# A table of band gaps for crystals of space group R-3m that contain nitrogen

For 6 crystals of space group R-3m that contain nitrogen, the band gaps were calculated with LDA in Elk, and the results are collected below. Before these calculations, the structures were relaxed with r2SCAN, which is not the method used for the values themselves. The column with the mean atomic mass comes from the formula of each crystal, not from the calculations.

| crystal | mean atomic mass (u) | band gap (eV) |
|---|---|---|
| CdCN2 | 38 | 2.2 |
| HfZnN2 | 68 | 1.5 |
| ScAlN2 | 25 | 0.6 |
| CaHfN2 | 62 | 0.4 |
| CdSiN2 | 42 | 0.0 |
| CdGeN2 | 53 | 0.0 |

The band gap does not follow the mean atomic mass in any clear way here.